## Calculation record: change in volume per atom and distance to the site's neighbours of point defects in crystals that contain silicon

Calculations with MACE-MPA-0 in MACE gave the change in volume per atom and distance to the site's neighbours of 17 point defects in crystals that contain silicon, which the table reports.

```
crystal     crystal structure                                            defect  change in volume (%)  mean distance to neighbours (Å)
MgSiN2                 Pna2_1                                          12.5% Se                11.327                             2.32
TiSi                     Pnma                                            25% Sc                 5.457                             2.71
NaGaSi2O6                C2/c                                          12.5% Sb                 5.347                             1.96
Si2GeSn3N8                 Pm                        Sb-doped, cell of 28 atoms                 3.196                             1.99
TaSiC2                   P3m1                         P-doped, cell of 32 atoms                 2.776                             2.34
CoNiPt2Si2                R3m                                            25% Zn                 1.517                             2.44
TiSi2                    Cmcm                        Sc-doped, cell of 30 atoms                 1.259                             2.72
WSi2                   I4/mmm   5.56% Sn, +2% biaxial strain in the (001) plane                 0.968                             2.71
TiFe4Si3               P4/mmm                         N-doped, cell of 32 atoms                 0.966                             2.32
SnGeSiC                  P3m1                                           11.1% B                 0.594                             1.94
ZrTi2NbSi8                 Cm                        As-doped, cell of 48 atoms                 0.515                             2.58
SiGe4Sn3                 P3m1                        Mn-doped, cell of 32 atoms                 0.154                             2.52
SiGe2Sn                  P3m1  5.56% As, +2% biaxial strain in the (0001) plane                -0.032                             2.63
BaSi2                  P6/mmm                        Sr-doped, cell of 36 atoms                -0.792                             3.42
Si5C                     C2/m                                            2.5% B                -2.292                             1.75
Mg2SiGeN4                P2_1                         B-doped, cell of 32 atoms                -2.297                             1.64
SiSn                     Pmm2                                          12.5% As                -2.331                             2.61
```

Of all entries, MgSiN2 with 12.5% Se has the largest change in volume per atom (11.327 %) and SiSn with 12.5% As the smallest change in volume per atom (-2.331 %). The table shows no clear relation between the change in volume per atom and the distance to the site's neighbours. The mean change in volume per atom is 4.075 % among the 3 crystals that contain nitrogen and 1.008 % among the others.